## Elastic constant C44, transverse speed of sound and density computed for crystals that contain nickel

Here are 13 crystals that contain nickel with their elastic constant C44, transverse speed of sound and density. The values were calculated with MACE-MPA-0, using MACE.

```json
[
  {"crystal": "Fe3Co2Ni (P4/mmm)", "C44 (GPa)": 132, "transverse speed of sound (km/s)": 3.13, "density (g/cm³)": 8.1},
  {"crystal": "Fe2Ni9Pt (P4/mmm)", "C44 (GPa)": 128, "transverse speed of sound (km/s)": 3.12, "density (g/cm³)": 10.0},
  {"crystal": "FeCo2Ni4Pt (P4mm)", "C44 (GPa)": 126, "transverse speed of sound (km/s)": 3.00, "density (g/cm³)": 10.7},
  {"crystal": "CrFeNiCu (P4mm)", "C44 (GPa)": 120, "transverse speed of sound (km/s)": 2.83, "density (g/cm³)": 8.3},
  {"crystal": "Co2Ni3Si10 (I4/mmm)", "C44 (GPa)": 85, "transverse speed of sound (km/s)": 3.62, "density (g/cm³)": 4.8},
  {"crystal": "Co2NiRh (P3m1)", "C44 (GPa)": 77, "transverse speed of sound (km/s)": 3.18, "density (g/cm³)": 9.7},
  {"crystal": "Al3CoNiIr (P3m1)", "C44 (GPa)": 65, "transverse speed of sound (km/s)": 3.00, "density (g/cm³)": 8.6},
  {"crystal": "CoNi2TeO6 (R3)", "C44 (GPa)": 56, "transverse speed of sound (km/s)": 3.35, "density (g/cm³)": 6.1},
  {"crystal": "Mn2GaCdNi4 (R-3m)", "C44 (GPa)": 42, "transverse speed of sound (km/s)": 2.18, "density (g/cm³)": 8.3},
  {"crystal": "Fe2NiCu (P3m1)", "C44 (GPa)": 38, "transverse speed of sound (km/s)": 2.41, "density (g/cm³)": 8.2},
  {"crystal": "Ni7Si2Ge2 (P3m1)", "C44 (GPa)": 37, "transverse speed of sound (km/s)": 2.53, "density (g/cm³)": 7.6},
  {"crystal": "BaTiNi2Sb2 (R3m)", "C44 (GPa)": 36, "transverse speed of sound (km/s)": 2.35, "density (g/cm³)": 6.6},
  {"crystal": "NiAs2 (fluorite)", "C44 (GPa)": 14, "transverse speed of sound (km/s)": 1.75, "density (g/cm³)": 6.7}
]
```

On the whole, the transverse speed of sound goes up with the elastic constant C44: where the elastic constant C44 is higher, the transverse speed of sound is mostly higher too. An example that does not fit is FeCo2Ni4Pt, whose elastic constant C44 of 126 GPa is higher than the 56 GPa of CoNi2TeO6, while its transverse speed of sound, at 3.00 km/s, is lower than the 3.35 km/s of CoNi2TeO6. Fe3Co2Ni has the highest elastic constant C44 in the table, at 132 GPa. The lowest elastic constant C44 belongs to NiAs2, at 14 GPa.